Crystals of space group Cm compared by mean nearest-neighbour distance, shear modulus and Poisson's ratio

Calculations with SevenNet-l3i5+D3(BJ) in SevenNet 0.13.0 supplied the mean nearest-neighbour distance, shear modulus and Poisson's ratio shown for the 7 crystals of space group Cm in this table. The column of mean atomic masses is derived from the formulas and is independent of the calculations.

| crystal | mean nearest-neighbour distance (Å) | mean atomic mass (u) | shear modulus (GPa) | Poisson's ratio |
|---|---|---|---|---|
| Y2HfTiO7 | 1.951 | 46.9 | 33 | 0.36 |
| Ga7InSe8 | 2.472 | 77.2 | 14 | 0.30 |
| Mg2Zn6TeSeS6 | 2.383 | 52.5 | 21 | 0.36 |
| Sn2Se3S | 2.659 | 84.4 | 16 | 0.27 |
| Mg3Zn2CdTe6 | 2.716 | 90.1 | 13 | 0.36 |
| Al3Ga5As4P4 | 2.377 | 53.3 | 35 | 0.30 |
| ScTaNbAlO8 | 1.909 | 39.5 | 55 | 0.35 |

Of the crystals in the table, ScTaNbAlO8 has the highest shear modulus, at 55 GPa, and Mg3Zn2CdTe6 has the lowest, at 13 GPa. As a rule, though with exceptions, a crystal whose shear modulus is higher has a smaller mean nearest-neighbour distance. Not every pair follows it, however. For Sn2Se3S the shear modulus is 16 GPa and for Ga7InSe8 it is 14 GPa, so Sn2Se3S has the higher shear modulus, but its mean nearest-neighbour distance of 2.659 Å is larger than the 2.472 Å found for Ga7InSe8. Averaged over the 3 crystals that contain selenium, the shear modulus is 17 GPa, against 34 GPa for the rest.